# Calculated density and volume per atom for crystals of space group P4/nmm that contain oxygen

Below you'll find the density and volume per atom of 10 crystals of space group P4/nmm that contain oxygen. Everything was calculated in VASP at the PBE level. The mean atomic mass is fixed by the formula alone and isn't an output of the calculations.

| crystal | density (g/cm³) | volume per atom (Å³) | mean atomic mass (u) |
|---|---|---|---|
| NbPO5 | 3.84 | 12.6 | 29.12 |
| CuGeO2 | 4.76 | 14.7 | 42.04 |
| WMoO6 | 5.39 | 14.5 | 46.97 |
| LaZnNO | 6.51 | 14.9 | 58.57 |
| LaCrPO | 5.59 | 17.7 | 59.47 |
| LaCrAsO | 6.28 | 18.6 | 70.46 |
| CrBiPO | 7.49 | 17.1 | 76.99 |
| PrBrO | 5.52 | 23.7 | 78.94 |
| LaCrSbO | 6.52 | 20.9 | 82.17 |
| AgPbOF | 9.07 | 16.0 | 87.52 |

There's a general trend here: the higher the mean atomic mass, the higher the density, more or less. One exception is PrBrO against LaZnNO: PrBrO has the higher mean atomic mass (78.94 u versus 58.57 u), but its density is lower, 5.52 g/cm³ versus 6.51 g/cm³.

Even though the atoms of PrBrO are heavier, it is the less dense of the two, because they take up more room: 23.7 Å³ per atom against 14.9 Å³ for LaZnNO. Look at LaCrPO 5.59 g/cm³, LaCrAsO 6.28 g/cm³, LaCrSbO 6.52 g/cm³. Only one element changes, going down the group, and density goes up steadily. The range of density runs from 3.84 g/cm³ for NbPO5 up to 9.07 g/cm³ for AgPbOF. PBE usually gives volumes slightly larger than measured, so its densities come out slightly too low. These calculations don't show which of the crystals can be made. A few of them are known only on paper.